Below are the effective hole mass, effective electron mass and density of 15 crystals that contain cadmium, all calculated in VASP at the PBEsol level.

```
crystal      structure  hole mass (mₑ)  electron mass (mₑ)  density (g/cm³)
MgCd4Te3Se2      I-4m2           0.191                 0.1              5.4
MgCd4Te5           R3m           0.191                 0.1              5.4
MgZn2Cd3Te6       P3m1           0.242                 0.1              5.4
MgZnCd2Te4       P-4m2           0.213                 0.1              5.3
InCd2AgS4       Pmn2_1           0.282                 0.1              4.9
ZnGa4CdSe8          C2           0.274                 0.1              5.3
MgCd2HgS4           P1           0.384                 0.1              4.9
Zn3CdSn2O8          Pm           1.355                 0.2              6.6
MgCd3S4          P-4m2           0.384                 0.2              4.2
Mg3Cd2Se2S3        R3m           0.500                 0.2              3.7
Zn2CdBr4F2      I4/mmm           0.894                 0.2              4.5
Cd2Pb2SeS3        P3m1           0.849                 0.3              5.6
Sr2CdSi2O7     P-42_1m           2.583                 0.4              4.3
MnCdTe2             Cm           0.499                 1.2              5.5
K2MnCdCu2S4      P-4m2           0.813                 2.1              4.0
```

Mg3Cd2Se2S3 and MnCdTe2 have nearly the same effective hole mass (0.500 mₑ, 0.499 mₑ) but clearly different effective electron masses (0.2 mₑ, 1.2 mₑ). The effective electron mass mostly rises with the effective hole mass: a larger effective hole mass tends to come with a larger effective electron mass. Compare Zn3CdSn2O8 and MnCdTe2: the effective hole mass is 1.355 mₑ against 0.499 mₑ, so larger for Zn3CdSn2O8, but the effective electron mass of Zn3CdSn2O8, 0.2 mₑ, is smaller than the 1.2 mₑ of MnCdTe2. The 7 crystals that contain magnesium have a mean effective hole mass of 0.301 mₑ, the others one of 0.944 mₑ.